For 9 crystals that contain scandium, the effective electron mass and band gap were calculated with rSCAN using VASP and are given below. The structures used had been relaxed beforehand with r2SCAN.

<table>
<tr><th>crystal</th><th>structure</th><th>electron mass (mₑ)</th><th>band gap (eV)</th></tr>
<tr><td>Sc4HfSi2GeO14</td><td>Cm</td><td>2.4</td><td>4.93</td></tr>
<tr><td>Sc2SiGeO7</td><td>Cm</td><td>2.1</td><td>5.02</td></tr>
<tr><td>LaScO3</td><td>C2/m</td><td>1.1</td><td>3.41</td></tr>
<tr><td>MgSc2O4</td><td>I4/mmm</td><td>0.8</td><td>2.88</td></tr>
<tr><td>ScBiO3</td><td>P-3m1</td><td>0.6</td><td>2.15</td></tr>
<tr><td>Sc3In2N5</td><td>Immm</td><td>0.3</td><td>1.41</td></tr>
<tr><td>ScTaPb2O6</td><td>Fm-3m</td><td>0.3</td><td>3.06</td></tr>
<tr><td>ScIn3Bi2N6</td><td>C2</td><td>0.3</td><td>0.71</td></tr>
<tr><td>ScGa2In3N6</td><td>C2</td><td>0.2</td><td>1.35</td></tr>
</table>

As a rule, crystals whose band gap is larger also have a larger effective electron mass. The tendency is not followed by ScTaPb2O6 and ScBiO3. Although the band gap of ScTaPb2O6 is larger (3.06 eV against 2.15 eV), its effective electron mass is smaller than that of ScBiO3 (0.3 mₑ against 0.6 mₑ).

These results do not indicate whether every crystal listed can be made, and some of the crystals exist only on paper.